### Calculated mean nearest-neighbour distance and density of states near the Fermi level of crystals that contain nitrogen

Listed here are 7 crystals that contain nitrogen together with their mean nearest-neighbour distance and density of states near the Fermi level, each obtained from an r2SCAN calculation in VASP 6.6.1.

| crystal | mean nearest-neighbour distance (Å) | DOS within 0.2 eV of the Fermi level (states/eV per atom) |
|---|---|---|
| Zr2Ti2NbN5 (Immm) | 2.19 | 0.40 |
| NaN3 (I4/mcm) | 1.71 | 1.63 |
| TaNb2N3 (Cm) | 2.22 | 0.05 |
| ZnCuIN (R3m) | 2.30 | 0.75 |
| Hf2Ti3C2N3 (R3m) | 2.18 | 0.26 |
| HfNb3N4 (I4/mmm) | 2.21 | 0.46 |
| AlInAsN (R3m) | 2.14 | 0.08 |

NaN3 shows the highest density of states near the Fermi level in the table (1.63 states/eV per atom), while the lowest belongs to TaNb2N3 (0.05 states/eV per atom). The mean nearest-neighbour distance does not follow the density of states near the Fermi level in any clear way here. Calculations of this kind do not show whether all of these crystals can be made, and some of them exist only on paper.